### Crystals of three elements and their band gaps

The table below lists the band gaps of 11 crystals of three elements, calculated with PBEsol0 in VASP. Structural relaxation preceded the calculations and was done with PBEsol. No calculation is needed for the mean atomic mass, which is determined by the formula.

```
crystal,mean atomic mass (u),band gap (eV)
PbZrO3 (P4mm),69.28,3.817
CsRbI2 (P4/mmm),118.04,5.478
YAl2N3 (P3m1),30.82,3.965
ZnCdSe2 (P-4m2),83.93,2.423
CrIn2O6 (P-31m),41.96,2.104
YClO (P4/nmm),46.79,7.021
ZnCd2Te3 (I-4m2),112.17,2.218
ZrHfO4 (Cmmm),55.62,6.015
AlAgCl4 (P-42c),46.11,5.691
Cs3RbI4 (Pm-3m),123.97,5.526
ZnCdO2 (P3m1),52.45,2.069
```

Among these crystals, the largest band gap belongs to YClO, at 7.021 eV, and the smallest to ZnCdO2, at 2.069 eV. No clear connection between band gap and mean atomic mass appears in these data. The 3 crystals that contain cadmium have a mean band gap of 2.237 eV, while the others average 4.952 eV.